### Calculated gap between filled and empty levels and maximum atomic spin moment for boron-doped crystals that contain oxygen

PBE calculations in GPAW supplied the gap between filled and empty levels and maximum atomic spin moment of the 9 boron-doped crystals that contain oxygen in the following table.

| crystal | crystal structure | defect | gap between filled and empty levels (eV) | max. spin moment of an atom (μB) |
|---|---|---|---|---|
| HfSiO4 | I-4m2 | B-doped, +1% biaxial strain in the (001) plane, cell of 24 atoms | 0.00 | 0.13 |
| GeO2 | P4_12_12 | B-doped, cell of 24 atoms | 0.34 | 0.18 |
| Cr2SiO4 | Fddd | B-doped, cell of 28 atoms | 0.61 | 3.33 |
| TiSi2SnO8 | Immm | B-doped, cell of 36 atoms | 0.25 | 0.41 |
| Si2N2O | Cmc2_1 | B-doped, cell of 30 atoms | 0.03 | 0.11 |
| SiGeN2O | Cm | B-doped, cell of 30 atoms | 0.11 | 0.12 |
| SiGeO4 | I-4 | B-doped, cell of 30 atoms | 0.00 | 0.14 |
| YNbSi2O8 | I-4 | B-doped, cell of 24 atoms | 0.00 | 0.13 |
| SiO2 | P1 | B-doped, cell of 48 atoms | 0.33 | 0.24 |

On the whole, the gap between filled and empty levels is larger where the maximum atomic spin moment is larger. B-doped SiGeO4 and B-doped SiGeN2O do not fit the pattern. With 0.14 μB, B-doped SiGeO4 has a larger maximum atomic spin moment than B-doped SiGeN2O with 0.12 μB, yet the gap between filled and empty levels of B-doped SiGeO4 (0.00 eV) is smaller than that of B-doped SiGeN2O (0.11 eV). B-doped HfSiO4 and B-doped Si2N2O likewise depart from the tendency. With 0.13 μB against 0.11 μB, B-doped HfSiO4 has the larger maximum atomic spin moment, but its gap between filled and empty levels (0.00 eV) is smaller than that of B-doped Si2N2O (0.03 eV).